# Computed density and volume per atom, crystals of space group Pm

For 9 crystals of space group Pm I calculated the density and volume per atom with PBE, using VASP. The results are in the table. Mean atomic mass is taken from the formula and is not an output of the runs.

| crystal | mean atomic mass (u) | density (g/cm³) | volume per atom (Å³) |
|---|---|---|---|
| Al3InAsPN2 | 41 | 3.980 | 17.193 |
| AlB5Sb3N3 | 41 | 4.420 | 15.287 |
| TiSi2SnO8 | 29 | 4.961 | 9.783 |
| Ga3As3N8 | 39 | 4.971 | 13.029 |
| Al2Ga3InN6 | 38 | 5.317 | 12.024 |
| AlCoCu | 50 | 6.689 | 12.368 |
| MgPt3N3F3 | 71 | 8.436 | 13.948 |
| NbWMo2 | 117 | 11.870 | 16.390 |
| ZrHfRe2Si2 | 116 | 12.060 | 16.024 |

Al3InAsPN2 has the largest volume per atom in the table, 17.193 Å³, and TiSi2SnO8 has the smallest volume per atom, 9.783 Å³. On the whole, the volume per atom is larger where the mean atomic mass is higher. One pair that does not fit is MgPt3N3F3 (mean atomic mass 71 u, volume per atom 13.948 Å³) and Al3InAsPN2 (mean atomic mass 41 u, volume per atom 17.193 Å³). The mean atomic mass of MgPt3N3F3 is higher, and still its volume per atom is smaller.